### Crystals of space group I4mm: volume per atom, density of states near the Fermi level and maximum zone-centre phonon frequency without LO shift

The following values of volume per atom, density of states near the Fermi level and maximum zone-centre phonon frequency without LO shift were calculated for 6 crystals of space group I4mm with r2SCAN, using the unnamed code.

```
crystal   volume per atom (Å³)  DOS within 0.2 eV of the Fermi level (states/eV per atom)  max. phonon at Γ, no LO shift (cm⁻¹)
LiLaSi3                  18.79                                                      0.332                                473.98
SrCuGe3                  19.95                                                      0.209                                219.24
LaIrGe3                  19.99                                                      0.287                                251.68
SrAuGe3                  21.68                                                      0.225                                219.60
SrAgGe3                  21.96                                                      0.242                                207.19
In4BiSb3                 30.47                                                      0.311                                156.85
```

As a rule, though with exceptions, the crystals with a higher maximum zone-centre phonon frequency without LO shift have a smaller volume per atom. The tendency does not hold for LaIrGe3 and SrCuGe3. Although LaIrGe3 has the higher maximum zone-centre phonon frequency without LO shift, 251.68 cm⁻¹ compared with 219.24 cm⁻¹, its volume per atom of 19.99 Å³ is larger than the 19.95 Å³ of SrCuGe3. In the series SrCuGe3 219.24 cm⁻¹, SrAgGe3 207.19 cm⁻¹, SrAuGe3 219.60 cm⁻¹, one element is replaced by the next one down its group, but the maximum zone-centre phonon frequency without LO shift neither rises nor falls throughout. LiLaSi3 shows the highest maximum zone-centre phonon frequency without LO shift, 473.98 cm⁻¹, while In4BiSb3 shows the lowest maximum zone-centre phonon frequency without LO shift, 156.85 cm⁻¹.